## Bulk modulus, shear modulus and volume per atom across crystals of three elements

For 12 crystals of three elements, the bulk modulus, shear modulus and volume per atom were calculated with PBEsol, using VASP 6.6.1. The results are collected in the table that follows.

| crystal | structure | bulk modulus (GPa) | shear modulus (GPa) | volume per atom (Å³) |
|---|---|---|---|---|
| HfTiMo2 | P2/m | 181 | 50.7 | 16.521 |
| Sc3CdC | Pm-3m | 99 | 50.0 | 18.416 |
| CoW2B2 | Immm | 360 | 226.2 | 10.098 |
| LuIn2Si | P4/mmm | 75 | 32.1 | 20.988 |
| Ga4InP5 | I-4 | 80 | 47.9 | 21.048 |
| Na2BrF | P4/mmm | 27 | 15.8 | 20.565 |
| NbV2Si6 | C222 | 186 | 150.1 | 13.160 |
| SrGa2Cd2 | I4/mmm | 54 | 31.8 | 22.756 |
| Sr6TiO8 | Fm-3m | 98 | 61.0 | 16.555 |
| Ca2AsH | P4/mmm | 46 | 33.3 | 21.298 |
| Lu3GaN4 | Pm-3m | 190 | 138.2 | 12.367 |
| Zn2SiO4 | Pbam | 186 | 72.3 | 9.158 |

The highest bulk modulus in the table belongs to CoW2B2 (360 GPa), the lowest to Na2BrF (27 GPa). There is a general tendency for the bulk modulus to be higher where the shear modulus is higher. One departure from the rule concerns NbV2Si6 and Lu3GaN4. Although NbV2Si6 has the higher shear modulus (150.1 GPa, compared with 138.2 GPa), its bulk modulus of 186 GPa is lower than the 190 GPa of Lu3GaN4.